Computed band gap, effective hole mass and effective electron mass for crystals that contain indium

Using VASP at the SCAN level, I obtained the band gap, effective hole mass and effective electron mass of 16 crystals that contain indium, as listed below. All structures were first relaxed with r2SCAN, and I used them as they were. The column of mean atomic mass needs no calculation, since the formula determines it.

| crystal | band gap (eV) | mean atomic mass (u) | hole mass (mₑ) | electron mass (mₑ) |
|---|---|---|---|---|
| ScZn3InO6 (R3m) | 1.42 | 41.08 | 1.257 | 0.304 |
| Al2GaIn5Sb2P6 (Fmm2) | 0.56 | 70.45 | 0.277 | 0.084 |
| AlGa2In3P6 (Cm) | 1.31 | 58.06 | 0.222 | 0.130 |
| GaInS3 (R3c) | 0.74 | 56.14 | 0.652 | 0.092 |
| CsInMoS4 (F-43m) | 1.08 | 67.42 | 0.793 | 0.984 |
| LiInSe2 (I4/mcm) | 1.76 | 69.93 | 0.608 | 0.227 |
| Al5GaIn2As8 (Imm2) | 1.00 | 64.60 | 0.194 | 0.120 |
| GaIn4AsP4 (R3m) | 0.37 | 72.78 | 0.139 | 0.061 |
| Al2In4SbAs5 (Cm) | 0.40 | 84.13 | 0.084 | 0.037 |
| Zn3GaInO6 (R3m) | 0.80 | 43.33 | 0.808 | 0.169 |
| Al3Ga3In2As8 (C2) | 0.75 | 69.95 | 0.145 | 0.070 |
| AlInB2P4 (Amm2) | 0.72 | 35.91 | 0.305 | 0.519 |
| In7As2P5 (C2) | 0.62 | 79.18 | 0.110 | 0.044 |
| AlGaInN3 (I4mm) | 0.42 | 42.26 | 0.695 | 0.493 |
| AlInB2N4 (Cm) | 1.29 | 27.43 | 0.968 | 0.310 |
| LiInS2 (I-42d) | 2.67 | 46.47 | 0.613 | 0.321 |

- In most cases, the crystal with the higher mean atomic mass has the smaller effective hole mass.
- One counterexample is CsInMoS4 compared with AlInB2P4. Its mean atomic mass is higher (67.42 u versus 35.91 u), while its effective hole mass is larger (0.793 mₑ versus 0.305 mₑ).
- Split into two groups, the table gives a mean effective hole mass of 0.134 mₑ for the 5 crystals that contain arsenic and 0.654 mₑ for all others.